## The band gaps of crystals of space group C2/m that contain iodine

The values in the table below are the band gaps of 9 crystals of space group C2/m that contain iodine, calculated with HSE06@PBE using GPAW. Before these calculations, the structures were relaxed with PBE. The mean atomic mass in the table is not a result of the calculations but follows directly from the formula.

```
crystal    band gap (eV)  mean atomic mass (u)
Ca4CSI2             1.76                  57.3
Ca4SbPI2            1.77                  70.9
CsRbLi4I6           4.46                  84.0
Ca4TeCI2            1.78                  69.2
Cs2PdI2F4           1.34                  78.0
Na5I2Cl3            4.37                  47.5
LiPbIO              3.26                  89.3
Ca4AsPI2            2.40                  65.0
Ca4SeCI2            1.79                  63.1
```

Between the mean atomic mass and the band gap I can see no clear relation in this table. No crystal in the table has a band gap above that of CsRbLi4I6, which is 4.46 eV, or below that of Cs2PdI2F4, which is 1.34 eV. If you separate out the 5 crystals that contain calcium, their mean band gap is 1.90 eV, against 3.36 eV for the remaining ones. It is worth remembering that some of these crystals exist only on paper, and calculations of this kind don't show whether all of them can be made.